## Crystals of space group Fm-3m and their computed band gaps

For 10 crystals of space group Fm-3m, we calculated band gaps with revPBE as implemented in GPAW, and the results are collected below. The structures used here had already been relaxed with PBE. The mean atomic mass simply comes from the formula and is not an output of the calculations.

\begin{tabular}{lrr}
\hline
crystal & mean atomic mass (u) & band gap (eV) \\
\hline
Cs2LaAgCl6 & 73 & 3.6 \\
Ba2ScNbO6 & 51 & 2.7 \\
TiSnPb2O6 & 68 & 2.6 \\
K2NbSbO6 & 39 & 2.1 \\
Ba2TaBiS6 & 86 & 1.1 \\
TaFePb2O6 & 75 & 0.4 \\
Cs2TaNbS6 & 73 & 0.0 \\
K2TaNbS6 & 54 & 0.0 \\
Rb2TaNbS6 & 64 & 0.0 \\
Li3In & 34 & 0.0 \\
\hline
\end{tabular}

For these crystals, the band gap does not follow the mean atomic mass in any consistent way. Taking the 5 crystals that contain tantalum on their own gives a mean band gap of 0.3 eV, against 2.2 eV for the others. With revPBE, calculated band gaps usually come out below the measured ones.